Lattice parameter a, density and formation energy of crystals of space group P1

Below are the lattice parameter a, density and formation energy of 6 crystals of space group P1. We calculated them with HSE06, using VASP 6.6.1. Unlike the other values, the mean atomic mass is simply worked out from the formula.

```json
[
  {"crystal": "MgIn2SnAs4", "a (Å)": 7.4221, "density (g/cm³)": 4.99, "formation energy (eV/atom)": -0.38, "mean atomic mass (u)": 84.0},
  {"crystal": "HfTi3Se8", "a (Å)": 6.1957, "density (g/cm³)": 6.38, "formation energy (eV/atom)": -1.10, "mean atomic mass (u)": 79.5},
  {"crystal": "Al7GaP4N4", "a (Å)": 5.9785, "density (g/cm³)": 3.08, "formation energy (eV/atom)": -0.82, "mean atomic mass (u)": 27.4},
  {"crystal": "BeCu2GeTe3Se", "a (Å)": 5.8298, "density (g/cm³)": 5.73, "formation energy (eV/atom)": -0.33, "mean atomic mass (u)": 83.8},
  {"crystal": "Be2SiGeAsP3", "a (Å)": 5.1863, "density (g/cm³)": 3.41, "formation energy (eV/atom)": -0.36, "mean atomic mass (u)": 35.8},
  {"crystal": "Mg2AsP7", "a (Å)": 5.1276, "density (g/cm³)": 2.83, "formation energy (eV/atom)": -0.36, "mean atomic mass (u)": 34.0}
]
```

Compare the mean atomic mass with the density. In most cases the crystal whose mean atomic mass is higher also has the higher density. MgIn2SnAs4 and HfTi3Se8 break the pattern. With 84.0 u against 79.5 u, MgIn2SnAs4 has the higher mean atomic mass. Its density of 4.99 g/cm³ is lower than the 6.38 g/cm³ of HfTi3Se8. MgIn2SnAs4 is the less dense crystal, though its atoms are heavier. That comes down to volume. Each atom occupies 28.0 Å³ in MgIn2SnAs4 and 20.7 Å³ in HfTi3Se8. Mass divided by volume per atom gives the density. The density ranges from 2.83 g/cm³ for Mg2AsP7 to 6.38 g/cm³ for HfTi3Se8. Split the table in two. The 3 crystals that contain phosphorus have a mean density of 3.11 g/cm³. The others have a mean of 5.70 g/cm³. These results say nothing about whether each crystal can actually be made. Some of them exist only on paper.